The distance to the site's neighbours, change in volume per atom and maximum gap near the Fermi level shown below were not measured but calculated, with r2SCAN+D3(BJ) in VASP 6.6.1, for 9 sulfur-doped crystals.

```
crystal  crystal structure                     defect  mean distance to neighbours (Å)  change in volume (%)  max. gap near the Fermi level (eV)
HgSe                P3_221  S-doped, cell of 24 atoms                             2.41                 -0.65                                1.11
SiSe2                 Ibam  S-doped, cell of 36 atoms                             2.14                 -0.52                                2.08
SnSe2            CdI2 type  S-doped, cell of 27 atoms                             2.60                 -0.62                                0.97
MoSe2                  R3m  S-doped, cell of 36 atoms                             2.40                 -0.43                                0.98
BN                wurtzite  S-doped, cell of 36 atoms                             1.79                  4.29                                4.64
BiSeI                 Pnma  S-doped, cell of 24 atoms                             2.79                 -1.45                                1.25
Se                  P3_121  S-doped, cell of 27 atoms                             2.24                 -0.17                                1.11
AlSe                 P-6m2  S-doped, cell of 32 atoms                             2.33                 -0.84                                1.53
BeCl2                 Ibam  S-doped, cell of 30 atoms                             2.08                 -0.29                                4.71
```

If we sort the table by change in volume per atom, S-doped BN comes out on top with 4.29 %, and S-doped BiSeI sits at the bottom with -1.45 %. In most cases, the crystal with the larger change in volume per atom of a pair is also the one whose distance to the site's neighbours is smaller, so one property tends to fall as the other rises. The comparison of S-doped SnSe2 with S-doped AlSe goes against the trend. Although S-doped SnSe2 has the larger change in volume per atom of the two, -0.62 % rather than -0.84 %, its distance to the site's neighbours is larger: 2.60 Å against 2.33 Å.